Calculations with LDA in Quantum ESPRESSO give the maximum gap near the Fermi level and maximum atomic spin moment of the 12 point defects in crystals that contain oxygen listed in the table below. All crystal structures were first relaxed with a different method, namely PBE, and then used in these calculations.

| crystal | crystal structure | defect | max. gap near the Fermi level (eV) | max. spin moment of an atom (μB) |
|---|---|---|---|---|
| CaGe2O5 | P-1 | Ge vacancy (site 3 of 3), cell of 31 atoms | 2.301 | 0.73 |
| HfO2 | P4_2/mnm | Hf vacancy, cell of 23 atoms | 3.746 | 0.60 |
| Ba2SrSn3O9 | P-3m1 | Sn vacancy (site 1 of 2), cell of 29 atoms | 0.866 | 0.57 |
| Al2GaInO6 | R3 | In vacancy, cell of 39 atoms | 2.828 | 0.42 |
| GaIn3O6 | R3 | W-doped, cell of 40 atoms | 0.999 | 0.35 |
| MgCd2O3 | P-3m1 | Cd vacancy, cell of 23 atoms | 0.621 | 0.26 |
| Sr2CaO3 | P-3m1 | Ca vacancy, −2.4% biaxial strain in the (0001) plane, cell of 23 atoms | 3.369 | 0.25 |
| SiO2 | C2 | Sb-doped, cell of 24 atoms | 3.501 | 0.20 |
| LiHO | – | Li vacancy, sheet, cell of 23 atoms | 3.725 | 0.18 |
| Mg2Cd3O5 | C2/m | Mg vacancy, cell of 29 atoms | 0.608 | 0.17 |
| Ba2SnPbO6 | C2/m | Ba vacancy, cell of 29 atoms | 1.024 | 0.15 |
| LiNbO3 | R-3 | Nb interstitial, cell of 41 atoms | 1.929 | 0.11 |

The maximum gap near the Fermi level spans a range from 0.608 eV for the Mg vacancy in Mg2Cd3O5 up to 3.746 eV for the Hf vacancy in HfO2. If one sorts the table by maximum atomic spin moment, the maximum gap near the Fermi level shows no clear pattern along the list.